# Calculated values of minimum optical phonon frequency, density, mean nearest-neighbour distance and maximum zone-centre phonon frequency without LO shift for crystals of four elements

Calculations with GFN1-xTB, performed in tblite, yield the minimum optical phonon frequency, density, mean nearest-neighbour distance and maximum zone-centre phonon frequency without LO shift of the 6 crystals of four elements listed below.

```
crystal	structure	min. optical phonon at Γ (cm⁻¹)	density (g/cm³)	mean nearest-neighbour distance (Å)	max. phonon at Γ, no LO shift (cm⁻¹)
B4SbAs2P	P-42m	137.57	5.280	2.0424	747.91
Si5Ge2PbC4	Pmm2	66.80	4.891	2.0985	626.98
Al3BAs2P2	Pmm2	54.06	3.302	2.2848	563.92
In5B2As3P4	R3m	-46.11	4.898	2.3598	583.72
GaInAsP3	P3m1	54.12	4.300	2.3945	381.07
Ga8Sb2As3P3	Pm	27.44	4.724	2.4778	323.13
```

With respect to the density, the extremes are B4SbAs2P at 5.280 g/cm³ and Al3BAs2P2 at 3.302 g/cm³. A higher density goes, as a rule, with a higher maximum zone-centre phonon frequency without LO shift. An exception is Ga8Sb2As3P3 compared with Al3BAs2P2. Although Ga8Sb2As3P3 has the higher density, 4.724 g/cm³ against 3.302 g/cm³, its maximum zone-centre phonon frequency without LO shift of 323.13 cm⁻¹ is lower than the 563.92 cm⁻¹ of Al3BAs2P2.

Imaginary phonon frequencies are listed as negative values in the table. Where such a value occurs, the structure is unstable in this form. It should be kept in mind that these calculations say nothing about whether all of the crystals can be made. Several of them exist only on paper.